### Crystals that contain gallium and their calculated mean nearest-neighbour distance, effective hole mass and density

Calculated values of the mean nearest-neighbour distance, effective hole mass and density are reported for 13 crystals that contain gallium. VASP 6.6.1 was used throughout, with r2SCAN as the method.

<table>
<tr><th>crystal</th><th>mean nearest-neighbour distance (Å)</th><th>hole mass (mₑ)</th><th>density (g/cm³)</th></tr>
<tr><td>AlGaO3 (I4/mcm)</td><td>1.8784</td><td>1.48</td><td>5.144</td></tr>
<tr><td>Sc2AlGaN4 (P3m1)</td><td>1.9789</td><td>3.59</td><td>3.976</td></tr>
<tr><td>ScGaIn4N6 (Cm)</td><td>2.0600</td><td>0.47</td><td>6.209</td></tr>
<tr><td>Sc6Al3GaIn2N12 (P-1)</td><td>2.1585</td><td>0.71</td><td>5.270</td></tr>
<tr><td>Sc6AlGaN8 (C2)</td><td>2.1752</td><td>0.48</td><td>4.573</td></tr>
<tr><td>AlGaS3 (Cc)</td><td>2.2295</td><td>1.42</td><td>2.929</td></tr>
<tr><td>Y2Sc5GaN8 (C222)</td><td>2.2577</td><td>0.37</td><td>4.998</td></tr>
<tr><td>Al2Ga2InP5 (R3m)</td><td>2.3777</td><td>0.34</td><td>3.595</td></tr>
<tr><td>Al2Ga2As3P (Cm)</td><td>2.4114</td><td>0.22</td><td>4.203</td></tr>
<tr><td>Al2Ga3As5 (I-4m2)</td><td>2.4543</td><td>0.18</td><td>4.645</td></tr>
<tr><td>AlGa3In6P10 (C2)</td><td>2.4670</td><td>0.22</td><td>4.357</td></tr>
<tr><td>Ga2CdGeAs4 (I-42m)</td><td>2.4696</td><td>0.08</td><td>5.396</td></tr>
<tr><td>Al3GaIn2SbAs5 (Cm)</td><td>2.5006</td><td>0.16</td><td>4.735</td></tr>
</table>

In most cases, the effective hole mass is smaller where the mean nearest-neighbour distance is larger. This tendency does not hold for AlGaS3 and ScGaIn4N6. Although AlGaS3 has the larger mean nearest-neighbour distance of the two (2.2295 Å against 2.0600 Å), its effective hole mass, 1.42 mₑ, is larger than that of ScGaIn4N6, 0.47 mₑ.

These calculations do not reveal whether each of the crystals can be produced. Several of them have so far been described only on paper.